# Crystals of space group P-43m: density and Poisson's ratio

The table lists the density and Poisson's ratio of 12 crystals of space group P-43m, calculated with MACE-MPA-0 in MACE 0.3.16.

```
crystal,density (g/cm³),Poisson's ratio
ZnCd3S4,4.48,0.352
Ge7C,5.42,0.335
Al3InN4,4.43,0.274
V4Fe7RhSi4,7.49,0.343
Zr4H7O,5.60,0.357
Ni4N,7.97,0.458
Na7LiSe4,2.59,0.266
GaB3Sb4,5.88,0.313
Y3ScNi4Sb4,6.82,0.257
Sc4Pd3PtSb4,7.59,0.325
Sn5C3,6.42,0.362
GdY3Ni4Sb4,7.30,0.261
```

- The Poisson's ratio does not follow the density in any clear way here.
- The Poisson's ratio of Ni4N is the highest in the table, at 0.458, and that of Y3ScNi4Sb4 the lowest, at 0.257.
- Splitting the table, the 4 crystals that contain antimony give a mean Poisson's ratio of 0.289, and the rest give 0.343.